In the table that follows, 9 crystals that contain oxygen are listed together with their band gaps. These values were not measured but calculated, with PBEsol in CP2K. The atomic positions and cells had been relaxed with r2SCAN before the present calculations were made. No calculation was needed for the mean atomic mass, which was obtained from the formula of each crystal.

\begin{tabular}{lrr}
\hline
crystal & band gap (eV) & mean atomic mass (u) \\
\hline
LiTi2AlO6 (Pmm2) & 2.99 & 23 \\
ZrHfTi2O8 (P2) & 3.08 & 41 \\
WTeO6 (P4cc) & 0.38 & 51 \\
In2O3 (Pbca) & 0.95 & 56 \\
La3NbO7 (Cmcm) & 2.91 & 57 \\
WO3 (ReO3 type) & 0.60 & 58 \\
WO3 (P4/ncc) & 1.18 & 58 \\
Ba3HfNb2O9 (P4/mmm) & 0.00 & 61 \\
HfIn2CdO6 (P-6m2) & 0.00 & 62 \\
\hline
\end{tabular}

For In2O3 and La3NbO7, the mean atomic mass was almost the same (56 u and 57 u), while the band gap was not (0.95 eV and 2.91 eV). The mean atomic mass and the band gap largely ran against each other: a higher mean atomic mass usually came with a smaller band gap. An exception was found in WO3 (P4/ncc) and WTeO6. Although the mean atomic mass was higher for WO3 (P4/ncc) (58 u) than for WTeO6 (51 u), the band gap of WO3 (P4/ncc) was larger: 1.18 eV against 0.38 eV.

Calculations of this kind did not show whether all of these crystals could be made, and some of them existed only on paper.